## Calculated mean nearest-neighbour distance and transverse speed of sound of crystals that contain indium

In the following table I have gathered the mean nearest-neighbour distance and transverse speed of sound of 14 crystals that contain indium, which were obtained from WC calculations carried out in SIESTA.

```
crystal,structure,mean nearest-neighbour distance (Å),transverse speed of sound (km/s)
AlInAs2,I-42d,2.5127,2.63
In2BiAs,P-4m2,2.7483,1.68
In6SbAs2P3,P31m,2.6017,2.26
TiIn,P4/mmm,2.9722,2.86
InAgSe2,R-3m,2.8086,1.87
In2BrCl,R-3m,3.1679,1.16
YIn2N3,P-3m1,2.3714,3.61
Al3In,Cmmm,2.9607,1.89
GaInAg2Te4,I-4,2.7085,1.60
AlInS3,R3c,2.4343,3.13
InAgSeS,R3m,2.7230,1.95
In3Pb,Cmmm,3.2772,0.68
InSb,wurtzite,2.8362,1.87
In2HgTe4,I-42m,2.8342,1.54
```

- The transverse speed of sound and the mean nearest-neighbour distance appear to be inversely linked, since a higher transverse speed of sound generally comes with a smaller mean nearest-neighbour distance in this set.
- An example that breaks the trend is TiIn, whose transverse speed of sound of 2.86 km/s is higher than the 1.60 km/s of GaInAg2Te4, but whose mean nearest-neighbour distance of 2.9722 Å is larger than the 2.7085 Å of GaInAg2Te4.
- At 3.61 km/s, the transverse speed of sound of YIn2N3 is the highest in the table, whereas In3Pb has the lowest transverse speed of sound, with 0.68 km/s.